For each of 7 sheets that contain hafnium, the table gives the ionisation energy and band gap as calculated with r2SCAN in GPAW 26.7.0. Structures come from an earlier relaxation with PBE+D3(BJ).

```
crystal,form,ionisation energy (eV),band gap (eV)
HfO2,2 layers,8.2,5.25
ZrHfS4,2 layers,6.7,1.35
HfS2,3 layers,6.6,1.43
Hf2TiS6,single layer,6.4,0.82
HfSe2,3 layers,5.8,0.72
Hf2TiSe6,2 layers,5.6,0.24
HfTeS,"turned 180°, S over Hf",5.5,0.17
```

HfO2 has the largest band gap (5.25 eV), while HfTeS has the smallest band gap (0.17 eV). As a tendency, a larger band gap goes with a higher ionisation energy. HfS2 and ZrHfS4 run against this: HfS2 has the larger band gap (1.43 eV against 1.35 eV), yet its ionisation energy is lower, 6.6 eV against 6.7 eV.